### Crystals that contain strontium: mean nearest-neighbour distance and transverse speed of sound

Listed are 8 crystals that contain strontium and their mean nearest-neighbour distance and transverse speed of sound. The calculations used PBE+D3(BJ) and were carried out in VASP 6.6.1.

```
crystal	structure	mean nearest-neighbour distance (Å)	transverse speed of sound (km/s)
SrMg3O4	Pm-3m	2.283	4.8
SrCaH4	P4/mmm	2.390	3.4
SrMgO2	P4/mmm	2.400	4.1
SrCaH4	P4/nmm	2.404	3.4
Sr3MgO4	Pm-3m	2.503	3.7
SrH2	fluorite	2.515	2.9
SrO	rock salt	2.580	3.4
SrHgPBr	Pmm2	2.768	1.5
```

The mean nearest-neighbour distance ranges from 2.283 Å for SrMg3O4 to 2.768 Å for SrHgPBr. There is a broad trend in the table. A larger mean nearest-neighbour distance tends to go with a lower transverse speed of sound, though not in every case. Compare Sr3MgO4 with SrCaH4 (P4/mmm). With 2.503 Å against 2.390 Å, Sr3MgO4 has the larger mean nearest-neighbour distance. Its transverse speed of sound, however, is higher, at 3.7 km/s against 3.4 km/s.